The table below lists the formation energies of 10 crystals of two elements, calculated with RPA@r2SCAN in VASP. I should mention that the geometries were relaxed with r2SCAN before these calculations were done. I added the mean atomic mass for comparison. It comes from the formula, not from the calculations.

```
crystal	structure	formation energy (eV/atom)	mean atomic mass (u)
MnB2	R-3m	-0.255	26
NbTe	NiAs type	-0.257	110
Ni4Mo	I4/m	-0.024	66
InSb	wurtzite	-0.162	118
YAs	CsCl type	-1.200	82
IrO2	rutile	-0.798	75
InSn	NiAs type	0.145	117
YTe	WC type	-1.525	108
SiGe	wurtzite	0.019	50
CoSn	NiAs type	0.013	89
```

- The mean atomic mass does not follow the formation energy in any obvious pattern here.
- The lowest formation energy belongs to YTe, at -1.525 eV/atom. The highest belongs to InSn, at 0.145 eV/atom.
- With formation energies of -0.255 eV/atom and -0.257 eV/atom, MnB2 and NbTe hardly differ in this respect. In mean atomic mass, though, they are clearly apart: 26 u for MnB2 and 110 u for NbTe.